The table below holds 10 films with (010) faces. Its columns give the surface energy and minimum direct gap. The values come from calculations with PBE in GPAW with local orbitals.

| crystal | crystal structure | film | surface energy (J/m²) | minimum direct gap (eV) |
|---|---|---|---|---|
| Y2Cl3(010) | C2/m | 3.8 Å | 0.6 | 0.153 |
| GaInSbAs(010) | Pmm2 | 11.0 Å | 0.4 | 0.281 |
| Sn2TeS3(010) | Imm2 | 8.0 Å | 0.2 | 0.564 |
| BiSb(010) | P2_1/m | 6.7 Å | 0.4 | 0.611 |
| In2Sb2Te5Se(010) | Cm | 6.4 Å | 0.3 | 0.794 |
| Ga2In3As5(010) | Cm | 6.4 Å | 0.5 | 0.817 |
| Ge3TeSeS(010) | Cm | 8.0 Å | 0.2 | 1.029 |
| SnPbTeS(010) | Cm | 8.8 Å | 0.3 | 1.131 |
| HfTiS4(010) | Pc | 6.2 Å | 0.2 | 1.236 |
| GeSnN2(010) | Ima2 | 7.8 Å | 1.0 | 1.854 |

For these crystals, the surface energy and the minimum direct gap appear unrelated.